A table of Fermi velocity, maximum zone-centre phonon frequency without LO shift, density and mean nearest-neighbour distance for crystals that contain hydrogen

Here are 6 crystals that contain hydrogen, each with its Fermi velocity, maximum zone-centre phonon frequency without LO shift, density and mean nearest-neighbour distance as calculated with PBE in the unnamed code.

| crystal | structure | mean Fermi velocity (×10⁵ m/s) | max. phonon at Γ, no LO shift (cm⁻¹) | density (g/cm³) | mean nearest-neighbour distance (Å) |
|---|---|---|---|---|---|
| YHF | half-Heusler | 4.3 | 922 | 4.54 | 2.3483 |
| VH | rock salt | 3.0 | 994 | 5.63 | 1.9718 |
| NiH | rock salt | 4.1 | 506 | 7.68 | 1.8615 |
| CoH | rock salt | 3.5 | 661 | 7.84 | 1.8512 |
| TiH2 | fluorite | 1.9 | 1283 | 3.83 | 1.9151 |
| ScHF | half-Heusler | 2.9 | 966 | 3.26 | 2.2060 |

By Fermi velocity, YHF comes out on top with 4.3 ×10⁵ m/s and TiH2 at the bottom with 1.9 ×10⁵ m/s. On the whole, the Fermi velocity drops as the maximum zone-centre phonon frequency without LO shift rises, though not in every case. The tendency does not hold for YHF and NiH. With 922 cm⁻¹, YHF has a higher maximum zone-centre phonon frequency without LO shift than NiH (506 cm⁻¹), while its Fermi velocity, 4.3 ×10⁵ m/s, is higher than that of NiH (4.1 ×10⁵ m/s). Densities from PBE usually come out slightly low, because its volumes are slightly larger than measured ones.